# Ionisation energy and band gap, computed for films that contain sulfur

For 7 films that contain sulfur, this entry gives ionisation energy and band gap as obtained from PBEsol calculations in GPAW. The crystal structures had been relaxed with PBE before these calculations.

```
crystal         crystal structure    film  ionisation energy (eV)  band gap (eV)
PbS(001)                rock salt  15.1 Å                   4.459          0.748
Pb3SeS2(110)               I4/mmm   6.1 Å                   4.511          1.366
AuPS4(100)                    I-4   9.8 Å                   5.571          0.532
ZnHg2Se2S(010)                 Cm   4.2 Å                   5.613          1.628
MgS(001)                rock salt   7.8 Å                   5.618          2.708
ZnS(10-10)               wurtzite  10.0 Å                   6.042          2.145
SiS2(110)                   I-42d   6.0 Å                   6.744          2.229
```

In this set the ionisation energy is highest for SiS2(110) (6.744 eV) and lowest for PbS(001) (4.459 eV). A higher ionisation energy goes, on the whole, with a larger band gap. Against the trend, AuPS4(100) combines a higher ionisation energy than PbS(001) (5.571 eV versus 4.459 eV) with a smaller band gap (0.532 eV versus 0.748 eV). Similar ionisation energy does not imply similar band gap: AuPS4(100) (5.571 eV, 0.532 eV) and MgS(001) (5.618 eV, 2.708 eV) show this.